# Maximum atomic spin moment, degree of spin polarisation near the Fermi level and density of states near the Fermi level of crystals of space group Pmn2_1

Using Quantum ESPRESSO and PBE, the maximum atomic spin moment, degree of spin polarisation near the Fermi level and density of states near the Fermi level were calculated for 6 crystals of space group Pmn2_1. The results are tabulated below. The mean atomic mass requires no calculation beyond the chemical formula of each crystal.

```
crystal,mean atomic mass (u),max. spin moment of an atom (μB),degree of spin polarisation (%),DOS within 0.2 eV of the Fermi level (states/eV per atom)
FeCoB2,34.1,1.26,66.2,0.583
MnCoAs2,65.9,1.60,59.4,0.858
CrFeBAs,48.4,1.26,29.1,0.761
Co2SiGe,54.6,0.37,25.6,0.529
FeCoN,42.9,1.58,12.9,0.957
TiFeB2,31.3,1.44,1.5,0.541
```

The highest density of states near the Fermi level in the table belongs to FeCoN (0.957 states/eV per atom), and the lowest to Co2SiGe (0.529 states/eV per atom). There is a general tendency for the maximum atomic spin moment to increase along with the density of states near the Fermi level, with some departures from it.

A case that does not fit is the comparison of CrFeBAs (density of states near the Fermi level 0.761 states/eV per atom, maximum atomic spin moment 1.26 μB) with TiFeB2 (density of states near the Fermi level 0.541 states/eV per atom, maximum atomic spin moment 1.44 μB), where the higher density of states near the Fermi level is accompanied by a smaller maximum atomic spin moment. A mean density of states near the Fermi level of 0.628 states/eV per atom is found for the 3 crystals that contain boron, against 0.781 states/eV per atom for all other entries.